Using PBEsol in VASP, we obtain the work function and density of states near the Fermi level of 12 films with (110) faces. The table below lists the results. The calculations start from crystal structures relaxed with PBE.

| crystal | crystal structure | film | work function (eV) | DOS within 0.2 eV of the Fermi level (states/eV per atom) |
|---|---|---|---|---|
| LiInCdNi(110) | F-43m | 4.5 Å | 3.84 | 0.64 |
| Sc2CN(110) | P4/mmm | 11.5 Å | 4.21 | 0.51 |
| VSiGe(110) | F222 | 8.2 Å | 4.39 | 0.83 |
| FeMo(110) | – | 9 Å, Fe at the surface | 4.39 | 1.06 |
| Mn2ZnAl(110) | P4/mmm | 7.7 Å | 4.45 | 0.89 |
| WSiGe(110) | – | 9 Å, Ge at the surface | 4.47 | 0.62 |
| Al2NiCu(110) | P4/mmm | 6.2 Å | 4.71 | 0.42 |
| NiPdSiGe(110) | Pmm2 | 4.7 Å | 4.77 | 0.34 |
| GaCo(110) | CsCl type | 6.1 Å | 4.89 | 1.02 |
| RuSi(110) | CsCl type | 10.4 Å | 5.00 | 0.36 |
| PtW2Si2Ge(110) | – | 9 Å, Pt at the surface | 5.07 | 0.66 |
| CoNiPt2(110) | Pmmm | 8.7 Å | 5.38 | 1.27 |

Across the table, the density of states near the Fermi level gives no clear indication of the work function.